# Table of mean nearest-neighbour distance and surface energy for films with (111) faces that contain ruthenium

The values in the following table are the mean nearest-neighbour distance and surface energy of 6 films with (111) faces that contain ruthenium. I obtained them from MACE-MPA-0 calculations carried out in MACE.

| crystal | crystal structure | film | mean nearest-neighbour distance (Å) | surface energy (J/m²) |
|---|---|---|---|---|
| RuGe2(111) | fluorite | 13.5 Å | 2.5177 | 0.58 |
| Ru3Sb(111) | Cu3Au type | 4.5 Å | 2.6332 | 1.25 |
| Ru2P(111) | antifluorite | 15.8 Å | 2.3913 | 1.67 |
| PdRu3(111) | Cu3Au type | 13.1 Å | 2.6354 | 1.92 |
| NbRu3(111) | Cu3Au type | 11.2 Å | 2.6918 | 2.25 |
| Ru(111) | fcc | 17.6 Å | 2.6488 | 2.31 |

I see a general tendency for the mean nearest-neighbour distance to be larger in crystals whose surface energy is higher. The mean nearest-neighbour distance of Ru2P(111) is smaller than that of RuGe2(111) (2.3913 Å against 2.5177 Å), even though Ru2P(111) has the higher surface energy (1.67 J/m² against 0.58 J/m²). Of the crystals listed, Ru(111) has the highest surface energy, 2.31 J/m², and RuGe2(111) the lowest, 0.58 J/m².